# Films with (001) faces: mean nearest-neighbour distance and surface energy

This table contains calculated values of the mean nearest-neighbour distance and surface energy for 13 films with (001) faces. The calculations were made with r2SCAN in VASP.

\begin{tabular}{lrrrr}
\hline
crystal & crystal structure & film & mean nearest-neighbour distance (Å) & surface energy (J/m²) \\
\hline
SiO2(001) & P4\_12\_12 & 7.1 Å & 1.5752 & 2.22 \\
TiNbN2(001) & I4\_1/amd & 10.7 Å & 2.1064 & 1.35 \\
CuS2(001) & Pa-3 & 5.7 Å & 2.1518 & 0.33 \\
Ba2MoO4(001) & I4/mmm & 20.2 Å & 2.2359 & 0.50 \\
NiSbS(001) & P2\_13 & 5.9 Å & 2.3399 & 0.54 \\
RuSe2(001) & Pa-3 & 9.0 Å & 2.4066 & 1.05 \\
GaP(001) & rock salt & 5.1 Å & 2.4346 & 0.44 \\
Mg4Ni3(001) & C2/m & 16.0 Å & 2.4649 & 1.20 \\
Cu5Pt(001) & P2/m & 6.2 Å & 2.5359 & 1.70 \\
Pd(001) & Fd-3m & 8.4 Å & 2.6289 & 1.63 \\
CuAgSn(001) & I4/mmm & 6.3 Å & 2.6870 & 0.46 \\
CuAgAu2Sn2(001) & Immm & 20.3 Å & 2.7770 & 0.74 \\
Sr(001) & bcc & 11.7 Å & 4.1833 & 0.38 \\
\hline
\end{tabular}

- No clear relation between the mean nearest-neighbour distance and the surface energy is seen in this table.
- Despite almost equal values of mean nearest-neighbour distance, 2.4346 Å for GaP(001) and 2.4649 Å for Mg4Ni3(001), the surface energy is 0.44 J/m² for the one and 1.20 J/m² for the other.
- Sr(001) has the largest mean nearest-neighbour distance of the table, 4.1833 Å, and SiO2(001) the smallest, 1.5752 Å.